I used UPET 0.3.1 with PET-MAD-S 1.6 to calculate the volume per atom and density of the 9 crystals of space group Amm2 in this table.

```
crystal      volume per atom (Å³)  density (g/cm³)
Si8Ge7C                      19.6              3.9
MgZn3S4                      20.3              3.6
MgCd3Te4                     34.8              5.2
La3Ga2InPt3                  22.6             10.3
Hf3Nb5C7N                    11.6              9.8
ScVPb2O6                     13.7              7.4
Al4SbAsP2                    23.2              3.3
MgCd3S4                      24.7              4.1
MgHg3S4                      25.3              6.2
```

I get the largest volume per atom for MgCd3Te4, at 34.8 Å³, and the smallest volume per atom for Hf3Nb5C7N, at 11.6 Å³. In this set, knowing the volume per atom of a crystal tells me little about its density. The density follows from two numbers: mean atomic mass in u over volume per atom in Å³. The factor 1.6605 converts the result to g/cm³. Down one group, with everything else fixed, the volume per atom goes up step by step: MgZn3S4 20.3 Å³, MgCd3S4 24.7 Å³, MgHg3S4 25.3 Å³.